# Density of states near the Fermi level, mean nearest-neighbour distance, work function and surface energy for a set of films with (001) faces that contain silver

The table lists density of states near the Fermi level, mean nearest-neighbour distance, work function and surface energy for 6 films with (001) faces that contain silver. All values were calculated with r2SCAN in the unnamed code.

| crystal | crystal structure | film | DOS within 0.2 eV of the Fermi level (states/eV per atom) | mean nearest-neighbour distance (Å) | work function (eV) | surface energy (J/m²) |
|---|---|---|---|---|---|---|
| Cu2AgSn(001) | Cmcm | 11.0 Å | 0.34 | 2.6850 | 4.50 | 0.9 |
| CuAgSn(001) | I4/mmm | 19.2 Å | 0.30 | 2.7096 | 4.43 | 0.5 |
| Al5Ag(001) | P2/m | 13.9 Å | 0.41 | 2.8157 | 4.10 | 0.9 |
| Ag(001) | fcc | 10.1 Å | 0.24 | 2.8767 | 4.14 | 1.0 |
| ZrAg(001) | P4/nmm | 19.6 Å | 0.88 | 2.8970 | 3.98 | 2.5 |
| Zr2Ag(001) | I4/mmm | 11.9 Å | 1.30 | 2.9989 | 3.74 | 2.5 |

Where the work function is larger, the mean nearest-neighbour distance is usually smaller. The tendency does not hold for Ag(001) and Al5Ag(001). Ag(001) has a larger work function (4.14 eV vs. 4.10 eV). Its mean nearest-neighbour distance is nonetheless larger (2.8767 Å vs. 2.8157 Å). Of all entries, Zr2Ag(001) has the largest mean nearest-neighbour distance (2.9989 Å). Cu2AgSn(001) has the smallest (2.6850 Å).